Crystals of space group R3m that contain selenium: lattice parameter a, minimum optical phonon frequency and formation energy

The table below holds 9 crystals of space group R3m that contain selenium. Its columns give the lattice parameter a, minimum optical phonon frequency and formation energy. The values come from calculations with SevenNet-0+D3(BJ) in SevenNet.

```
crystal     a (Å)  min. optical phonon at Γ (cm⁻¹)  formation energy (eV/atom)
MoTeSe       3.40                             95.6                     −0.5099
WTeSe        3.39                             87.8                     −0.3789
Al2SeS       3.60                             49.0                     −0.7804
GaSe         3.77                             40.3                     −0.5796
MnCdSe2      4.24                             35.6                     −0.4803
GaInSe2      3.90                             34.9                     −0.5160
Zn5Te2Se2S   4.08                             30.2                     −0.5700
GaInTeSe     4.03                             25.2                     −0.3579
HgSnSe2      4.13                            −35.8                     −0.2015
```

- MoTeSe has the highest minimum optical phonon frequency here, 95.6 cm⁻¹. HgSnSe2 has the lowest, −35.8 cm⁻¹.
- Crystals with a larger lattice parameter a mostly have a lower minimum optical phonon frequency. This is a tendency, not a strict rule.
- MnCdSe2 and GaInTeSe do not fit the tendency. MnCdSe2 has a larger lattice parameter a (4.24 Å, against 4.03 Å for GaInTeSe). Its minimum optical phonon frequency is higher all the same (35.6 cm⁻¹, against 25.2 cm⁻¹).
- The 4 crystals that contain tellurium have a mean minimum optical phonon frequency of 59.7 cm⁻¹. The others have a mean of 24.8 cm⁻¹.

Negative values in the phonon table are not physical frequencies. They represent imaginary frequencies. An imaginary frequency tells us that the structure cannot remain stable as it is.